Using VASP 6.6.1 at the PBE level, the net spin moment per atom outside the frozen 4f shells, volume per atom and formation energy were obtained for 13 crystals of space group P6/mmm that contain carbon. They are listed below.

```
crystal       net moment per atom, without frozen 4f (μB)  volume per atom (Å³)  formation energy (eV/atom)
Dy3V13C2                                              0.0                 15.34                       0.071
Pr2YFe13C2                                            1.4                 13.62                      -0.025
TmCr4C                                                0.0                 12.92                       0.121
NdCrCo3C                                              0.0                 12.83                      -0.042
ErMn3CoC                                              1.2                 12.76                      -0.080
Tb2YCo13C2                                            0.7                 12.64                      -0.141
TmMn3FeC                                              1.1                 12.61                      -0.064
Ho5Fe6Co15C4                                          0.8                 12.50                      -0.145
Er3Co13C2                                             0.7                 12.48                      -0.160
DyTmFe8C2                                             1.1                 12.42                      -0.127
DyNi4C                                                0.0                 12.17                      -0.273
Sm3Fe2Co9C4                                           0.4                 11.86                      -0.111
Dy3Co11C4                                             0.3                 11.49                      -0.150
```

- The extremes of formation energy are TmCr4C with 0.121 eV/atom and DyNi4C with -0.273 eV/atom.
- On the whole, the volume per atom is larger where the formation energy is higher.
- Sm3Fe2Co9C4 and Ho5Fe6Co15C4 go against this: Sm3Fe2Co9C4 has the higher formation energy (-0.111 eV/atom against -0.145 eV/atom), yet its volume per atom is smaller (11.86 Å³ against 12.50 Å³).

Densities from PBE are usually a little low, because the volumes it gives are slightly larger than measured.